**Calculated change in volume per atom and distance to the site's neighbours for point defects in crystals that contain silicon**

The table below lists change in volume per atom and distance to the site's neighbours for 11 point defects in crystals that contain silicon, all calculated with PBEsol in GPAW 26.7.0.

```
crystal	crystal structure	defect	change in volume (%)	mean distance to neighbours (Å)
SiGe5	P3m1	10% Ga	0.1	2.472
Si2Ge	P3m1	3.12% P	-0.5	2.364
SiGe2Pb	P-4m2	B-doped, cell of 32 atoms	-2.7	2.149
Si7Ge	R-3m	25% As, +0.8% biaxial strain in the (0001) plane	0.2	2.576
SiGe2	C2/m	25% Al	2.1	2.464
Si	P6_3/mmc	6.25% N, −1.5% biaxial strain in the (0001) plane	-4.2	2.031
Si3Ge3N8	Pm	S-doped, cell of 28 atoms	4.5	2.194
Si3Ge4Sn	Cm	Bi-doped, cell of 32 atoms	2.5	2.705
SiGe7	P3m1	3.57% Ga	0.0	2.428
Si3SnC4	P3m1	25% N	-1.0	1.903
Si2Sn	F222	25% Bi, +1.6% biaxial strain in the (110) plane	0.9	2.702
```

The largest distance to the site's neighbours in the table belongs to Bi-doped Si3Ge4Sn at 2.705 Å, and the smallest to Si3SnC4 with 25% N at 1.903 Å. Crystals with a larger distance to the site's neighbours mostly have a larger change in volume per atom as well, though not in every case. Not every crystal follows the trend. For SiGe5 with 10% Ga the distance to the site's neighbours is 2.472 Å, larger than the 2.194 Å of S-doped Si3Ge3N8, and still its change in volume per atom (0.1 %) is smaller than that of S-doped Si3Ge3N8 (4.5 %). Another case that goes against the trend is Si7Ge with 25% As versus SiGe2 with 25% Al. Si7Ge with 25% As has the larger distance to the site's neighbours (2.576 Å against 2.464 Å), yet its change in volume per atom of 0.2 % is smaller than the 2.1 % of SiGe2 with 25% Al.